## Extinction coefficient at 193 nm, median optical transition energy and minimum direct gap for a set of crystals of space group P4/mmm: calculated values

Calculations with mTASK in VASP 6.6.1 were carried out for 6 crystals of space group P4/mmm. The table gives the resulting extinction coefficient at 193 nm, median optical transition energy and minimum direct gap. All calculations were performed on structures that had been relaxed beforehand with r2SCAN. These results do not demonstrate that all of the crystals can be made, and some exist only as hypothetical structures.

| crystal | extinction coefficient at 193 nm | median optical transition energy (eV) | minimum direct gap (eV) |
|---|---|---|---|
| SrCaZr2O6 | 0.356 | 10.271 | 4.962 |
| SrCaSn2O6 | 0.180 | 11.465 | 3.151 |
| CaMg2PN | 1.879 | 5.761 | 1.718 |
| CaMg2AsN | 1.856 | 5.512 | 1.442 |
| CaMg2SbN | 2.246 | 4.924 | 1.250 |
| CaMg2BiN | 2.154 | 4.662 | 0.872 |

Of the crystals in the table, CaMg2SbN has the highest extinction coefficient at 193 nm at 2.246, and SrCaSn2O6 the lowest at 0.180. As a rule, the crystals whose extinction coefficient at 193 nm is higher are those whose median optical transition energy is lower. The tendency is not without exceptions. One departure from the trend concerns CaMg2PN and CaMg2AsN. With an extinction coefficient at 193 nm of 1.879, CaMg2PN lies above CaMg2AsN at 1.856, but its median optical transition energy, 5.761 eV, is higher than that of CaMg2AsN, 5.512 eV. Along the series CaMg2PN 1.879, CaMg2AsN 1.856, CaMg2SbN 2.246, CaMg2BiN 2.154, in which a single element is exchanged for the one below it in its group, the extinction coefficient at 193 nm shows no steady trend.